Numerical experiment: density of states near the Fermi level and net spin moment per atom of crystals that contain vanadium

The following table gives the density of states near the Fermi level and net spin moment per atom of 20 crystals that contain vanadium. The values are results of PBE+D3(BJ) calculations carried out in GPAW.

```
crystal    structure  DOS within 0.2 eV of the Fermi level (states/eV per atom)  net moment per atom (μB)
VBiSe4            Cm                                                       0.55                     0.038
VSbO4          P-6m2                                                       0.48                     0.085
VSbI4Cl4        Pmmm                                                       0.39                     0.087
VInSe2O2       P-6m2                                                       0.44                     0.091
TiVSe2S2        P2/m                                                       0.56                     0.097
VSnS4          P-6m2                                                       0.47                     0.109
TiVS4          P-3m1                                                       0.40                     0.110
VSn2S6          C2/m                                                       0.40                     0.113
VSnSe2S2          Pm                                                       0.47                     0.129
HfVS4          P-6m2                                                       0.30                     0.133
VBiTe4          P2/m                                                       0.61                     0.153
V2CO2          I-4m2                                                       0.76                     0.159
VSbSe4          P3m1                                                       0.58                     0.182
HfVSe2S2       P-3m1                                                       0.38                     0.185
VRhGe2Te6         R3                                                       0.40                     0.219
HfVTe2Se2         Pm                                                       0.48                     0.223
VMnS4          P-6m2                                                       0.63                     0.250
VTeSe            R3m                                                       0.43                     0.267
V2Te3Se         P3m1                                                       0.45                     0.285
VCl3             R-3                                                       0.94                     0.500
```

Of the crystals in the table, VCl3 has the highest density of states near the Fermi level, at 0.94 states/eV per atom, and HfVS4 the lowest, at 0.30 states/eV per atom. Whether the net spin moment per atom is high or low tells little about the density of states near the Fermi level of these crystals. The 3 crystals that contain hafnium have a mean density of states near the Fermi level of 0.39 states/eV per atom, the remainder one of 0.53 states/eV per atom.